Poisson's ratio and elastic constant C12 across a set of crystals of space group Fm-3m

Using UPET at the PET-OMat-S level, we computed the Poisson's ratio and elastic constant C12 of 10 crystals of space group Fm-3m. The table collects these results.

```
crystal     Poisson's ratio  C12 (GPa)
ZrVF6                  0.31          9
SrMnF6                 0.33         11
Li6VBr2Cl6             0.25         16
Li3Au                  0.37         34
SrLaNi2S6              0.43         62
Sr2FeOsO6              0.27         92
Al2SnPbO6              0.28        112
AlCu3                  0.36        128
Fe3Ge                  0.32        142
CoPt7                  0.37        194
```

In this table the Poisson's ratio and the elastic constant C12 show no clear relation to each other.